For 6 films that contain sodium, the mean nearest-neighbour distance, net spin moment per atom and band gap were calculated with r2SCAN, using VASP, and are collected in the table below.

| crystal | crystal structure | film | mean nearest-neighbour distance (Å) | net moment per atom (μB) | band gap (eV) |
|---|---|---|---|---|---|
| Na2CuF4(010) | P2_1/c | 4.6 Å | 1.98 | 0.143 | 2.37 |
| Rb2NaCoF6(110) | Fm-3m | 6.1 Å | 2.11 | 0.400 | 1.03 |
| NaMoF6(001) | Fm-3m | 8.3 Å | 1.93 | 0.125 | 0.55 |
| NaCrSe2(11-20) | R-3m | 7.3 Å | 2.57 | 0.750 | 0.37 |
| NaNiO2(100) | C2/m | 10.0 Å | 1.97 | 0.250 | 0.25 |
| NaCrS2(11-20) | R-3m | 5.3 Å | 2.41 | 0.583 | 0.15 |

There is a general trend in the table. When the mean nearest-neighbour distance is larger, the net spin moment per atom is in most cases larger as well. Compare Na2CuF4(010) with NaNiO2(100): the mean nearest-neighbour distance is larger for Na2CuF4(010) (1.98 Å) than for NaNiO2(100) (1.97 Å), while the net spin moment per atom of Na2CuF4(010) (0.143 μB) is smaller than that of NaNiO2(100) (0.250 μB). This is an exception to the tendency.